The table lists the density, band gap and maximum zone-centre phonon frequency without LO shift of 11 crystals of space group Pm that contain nitrogen, calculated with PBEsol in the unnamed plane-wave code.

```
crystal     density (g/cm³)  band gap (eV)  max. phonon at Γ, no LO shift (cm⁻¹)
ScAl2GaN4              4.03            3.2                                   713
Si4GeSnN8              4.22            2.7                                  1056
SiGe5N8                4.96            2.5                                   936
TiSi4GeN8              3.62            2.1                                  1006
Al3Ga2InN6             5.03            1.8                                   749
MgScGaSnN4             4.89            1.2                                   677
Sc4GaInN6              5.58            1.0                                   648
YMgGaSnN4              5.24            0.8                                   646
Ta2WCN2               14.54            0.0                                   764
Ta2NbCN2              11.93            0.0                                   740
Ga2In2As3N             5.80            0.0                                   484
```

The 3 crystals that contain germanium have a mean band gap of 2.4 eV, the others a mean of 1.0 eV. Crystals with a larger band gap mostly have a lower density. Si4GeSnN8 and TiSi4GeN8 go against this tendency. Si4GeSnN8 has the larger band gap (2.7 eV against 2.1 eV), yet its density is higher: 4.22 g/cm³ against 3.62 g/cm³.

With PBEsol, calculated band gaps tend to come out smaller than measured values.